The band gap and lattice parameter a shown below were computed for 13 crystals of space group Pmc2_1 that contain nitrogen using PBE in VASP.

| crystal | band gap (eV) | a (Å) |
|---|---|---|
| TaNbN2 | 0.000 | 3.2034 |
| TaWN2 | 0.000 | 2.8938 |
| Ta2NbN3 | 0.000 | 2.9224 |
| AlGaAsN | 0.000 | 3.5671 |
| AlGaSbN | 0.000 | 3.2942 |
| In2PN | 0.000 | 3.8812 |
| Al2PN | 0.564 | 3.4934 |
| AlGaPN | 0.709 | 3.4963 |
| Ga3InN4 | 0.881 | 3.2957 |
| YGaN2 | 1.192 | 3.5414 |
| InAlN2 | 1.268 | 3.3217 |
| Ga3AlN4 | 2.222 | 3.1952 |
| ScGaN2 | 2.383 | 3.3825 |

The lattice parameter a ranges from 2.8938 Å for TaWN2 to 3.8812 Å for In2PN. The lattice parameter a does not follow the band gap in any recognizable way across these crystals. Averaged over the 3 crystals that contain tantalum, the lattice parameter a is 3.0065 Å, while the remaining crystals average 3.4469 Å.